### A table of net spin moment per atom and formation energy for crystals that contain nickel

In this example, VASP 6.6.1 and PBEsol were used to calculate the net spin moment per atom and formation energy for 13 crystals that contain nickel, and the results are collected in the table below. Strictly speaking, the mean atomic mass is not a result of these calculations but a value that follows from the formula.

| crystal | structure | mean atomic mass (u) | net moment per atom (μB) | formation energy (eV/atom) |
|---|---|---|---|---|
| Eu3In4Ni4 | I-43m | 105 | 1.9 | -0.363 |
| NbCoNiIr | Pmmm | 101 | 0.1 | -0.381 |
| HfCoNiRu | F-43m | 99 | 0.6 | -0.139 |
| Al4CoNiPt2 | I4mm | 77 | 0.1 | -0.801 |
| TiCrNi2Sb2 | R3m | 77 | 0.7 | -0.290 |
| MnAl4NiIr2 | Cmmm | 76 | 0.1 | -0.695 |
| Fe3Ni4Pt | P4/mmm | 75 | 1.4 | -0.088 |
| Fe2Ni3Ru3 | Pmmm | 74 | 0.8 | 0.105 |
| Fe6CoNi | P4/mmm | 57 | 2.2 | 0.014 |
| ScMnNi2P2 | Pmc2_1 | 47 | 0.6 | -0.903 |
| Sr2NiSeO6 | I4/m | 41 | 0.2 | -1.749 |
| Al5CoNi | R3m | 36 | 0.1 | -0.206 |
| TiFeNiO5 | Amm2 | 30 | 0.0 | -1.785 |

Looking down the column, Fe6CoNi has the largest net spin moment per atom in the table (2.2 μB), while TiFeNiO5 has the smallest (0.0 μB). One trend stands out: when the formation energy is higher, the net spin moment per atom is in most cases larger too. Not every pair follows it. Compare Al5CoNi and ScMnNi2P2: the formation energy of Al5CoNi is -0.206 eV/atom, that of ScMnNi2P2 is -0.903 eV/atom, but for the net spin moment per atom we find 0.1 μB for Al5CoNi and 0.6 μB for ScMnNi2P2, so the net spin moment per atom of Al5CoNi is smaller. Here is another way to group the data. Taking only the 3 crystals that contain aluminium, the mean net spin moment per atom is 0.1 μB. All the others give 0.8 μB.